# Crystals of three elements: calculated elastic constant C44, refractive index and birefringence

Using VASP at the PBEsol level, we have calculated the elastic constant C44, refractive index and birefringence of 12 crystals of three elements. The results are collected in the table below.

```
crystal	C44 (GPa)	long-wavelength refractive index	birefringence, extraordinary less ordinary index
AlBiO3 (R3c)	71.8	2.50	-0.06
HfGeO3 (R3m)	44.6	2.22	-0.09
Na3AsS4 (I-43m)	4.3	2.20	0.00
Ca2OsH6 (Fm-3m)	40.2	2.18	0.00
LaYO3 (P3m1)	72.1	2.17	-0.04
ScGaO3 (R3c)	74.4	2.16	-0.05
RbLiSe (P4/nmm)	11.4	2.05	-0.06
AlGaO3 (R3m)	113.8	1.95	-0.10
Cs2IBr (P4/mmm)	2.5	1.83	-0.01
K2PtH6 (Fm-3m)	9.8	1.70	0.00
Cs2PtH6 (Fm-3m)	5.7	1.69	0.00
ScAsO4 (I-4)	4.6	1.56	0.00
```

- On the whole, the data show an inverse tendency, with a lower elastic constant C44 mostly found alongside a higher birefringence.
- Comparing Ca2OsH6 with Cs2IBr illustrates a departure from the trend. With a birefringence of 0.00 against -0.01, Ca2OsH6 might be expected to follow the pattern, yet its elastic constant C44 of 40.2 GPa is higher than the 2.5 GPa found for Cs2IBr.
- The 6 crystals that contain oxygen have a mean elastic constant C44 of 63.5 GPa, compared with 12.3 GPa for the remainder.
- The elastic constant C44 is highest for AlGaO3, at 113.8 GPa, and lowest for Cs2IBr, at 2.5 GPa.